# Crystals of space group P2_1/c that contain oxygen: band gaps

This table gives calculated band gaps of 7 crystals of space group P2_1/c that contain oxygen. The calculations were done with GLLB-SC in GPAW. The calculations start from structures that had already been relaxed with PBEsol. The mean atomic mass needs no calculation, since it follows from each formula.

| crystal | band gap (eV) | mean atomic mass (u) |
|---|---|---|
| TiO2 | 4.2 | 26.62 |
| Y2Si2O7 | 9.0 | 31.45 |
| SnSiO4 | 4.4 | 35.13 |
| ZrO2 | 6.7 | 41.07 |
| GeTe2O6 | 6.0 | 47.09 |
| HfO2 | 7.0 | 70.16 |
| TaNO | 3.5 | 70.32 |

- Y2Si2O7 has the largest band gap in the table (9.0 eV), and TaNO has the smallest band gap (3.5 eV).
- Across these crystals, the mean atomic mass varies without a clear dependence on the band gap.
- In TiO2 4.2 eV, ZrO2 6.7 eV, HfO2 7.0 eV, each step down the group raises the band gap.